Values of maximum zone-centre phonon frequency without LO shift and density for 7 crystals that contain tin. They were calculated in UPET 0.3.1 with PET-OMat-S. The mean atomic mass is given for reference. It follows directly from the formula.

\begin{tabular}{lrrrr}
\hline
crystal & structure & max. phonon at Γ, no LO shift (cm⁻¹) & density (g/cm³) & mean atomic mass (u) \\
\hline
HfSnS4 & I4\_1/a & 370.5 & 5.55 & 70.9 \\
SiGe8Sn & Cm & 361.4 & 4.90 & 72.8 \\
ZnSnAs2 & P-4m2 & 222.5 & 5.27 & 83.5 \\
Nb2GeSn & P3m1 & 218.9 & 7.45 & 94.3 \\
ZnAu2SnSe4 & I-42m & 192.9 & 6.87 & 111.7 \\
Co3Au3Sn2 & Pmm2 & 180.6 & 12.59 & 125.6 \\
Sn3Pb5Se8 & P2/m & 134.8 & 7.19 & 126.5 \\
\hline
\end{tabular}

For maximum zone-centre phonon frequency without LO shift, the top value is 370.5 cm⁻¹, for HfSnS4. The bottom value is 134.8 cm⁻¹, for Sn3Pb5Se8. The order by mean atomic mass is the exact reverse of the order by maximum zone-centre phonon frequency without LO shift.